**Table of density of states near the Fermi level and work function for films that contain ruthenium**

The workflow computed density of states near the Fermi level and work function for 9 films that contain ruthenium. It used optB88-vdW as the method and CP2K as the program. The results are collected in the following table. The calculations start from structures that had already been relaxed with r2SCAN.

| crystal | crystal structure | film | DOS within 0.2 eV of the Fermi level (states/eV per atom) | work function (eV) |
|---|---|---|---|---|
| IrRu(10-10) | P-3m1 | 4.7 Å | 1.11 | 5.5 |
| Pt3Ru2(10-11) | R-3m | 4.7 Å | 1.56 | 5.5 |
| RhRu2(001) | C2/m | 18.4 Å | 1.11 | 5.3 |
| PtRu(100) | Pmn2_1 | 8.2 Å | 1.46 | 5.2 |
| RuB2(100) | Pmmn | 4.3 Å | 0.44 | 5.1 |
| NbAlRu2(110) | Heusler | 8.7 Å | 0.57 | 4.8 |
| TiRu2Si(110) | Heusler | 6.3 Å | 0.61 | 4.7 |
| RuMo(11-20) | WC type | 8.2 Å | 0.96 | 4.2 |
| Sc3AuRu2(101) | P4/mmm | 12.3 Å | 0.55 | 3.7 |

The density of states near the Fermi level is highest for Pt3Ru2(10-11) (1.56 states/eV per atom) and lowest for RuB2(100) (0.44 states/eV per atom). In this table, a higher density of states near the Fermi level tends to go with a larger work function. The tendency has exceptions. RuMo(11-20) and RuB2(100) are an example of an exception. Although the density of states near the Fermi level of RuMo(11-20) is higher, at 0.96 states/eV per atom against 0.44 states/eV per atom, its work function is smaller, at 4.2 eV against 5.1 eV.